**Computed density, formation energy and volume per atom of selected crystals of four elements**

For 12 crystals of four elements, the density, formation energy and volume per atom were calculated with PBE+D3(BJ) using GPAW. The results are given in the table. The mean atomic mass is not a calculated result but follows directly from the chemical formula.

```
crystal      structure  density (g/cm³)  formation energy (eV/atom)  mean atomic mass (u)  volume per atom (Å³)
Bi4AsTe4Cl        C2/m             7.73                       -0.25                145.67                  31.3
ZrHfBr3Cl3        P31m             4.48                       -1.73                 76.97                  28.5
TaSn3Te3Se5         Pm             6.73                       -0.20                109.56                  27.0
Al3InBi2Sb2       Fmm2             6.65                        0.09                107.16                  26.8
GaIn2As2P         P3m1             5.17                       -0.19                 80.03                  25.7
ZrHf2Se3S3          Cm             6.27                       -1.52                 86.81                  23.0
HfTiPtSe6         P3m1             7.56                       -0.92                 99.47                  21.8
NbSbAs2Cl2       P-6m2             5.82                       -0.24                 72.57                  20.7
TaW3Se6S2           Pm             9.03                       -0.70                105.87                  19.5
TaNbW2S8            P1             6.98                       -1.07                 74.83                  17.8
TaWMo2S8         P-6m2             6.37                       -1.03                 67.76                  17.7
InB5PN5             Cm             3.01                       -0.80                 22.49                  12.4
```

With some exceptions, the crystals with a higher density are also those with a higher mean atomic mass. Although the density of TaNbW2S8 (6.98 g/cm³) is higher than that of ZrHf2Se3S3 (6.27 g/cm³), the mean atomic mass of TaNbW2S8 (74.83 u) is lower than that of ZrHf2Se3S3 (86.81 u). ZrHf2Se3S3 is the less dense of the two although its atoms are heavier, because its volume per atom is larger (23.0 Å³ against 17.8 Å³ for TaNbW2S8). The highest density in the table is found for TaW3Se6S2, with 9.03 g/cm³. The lowest density is that of InB5PN5, with 3.01 g/cm³.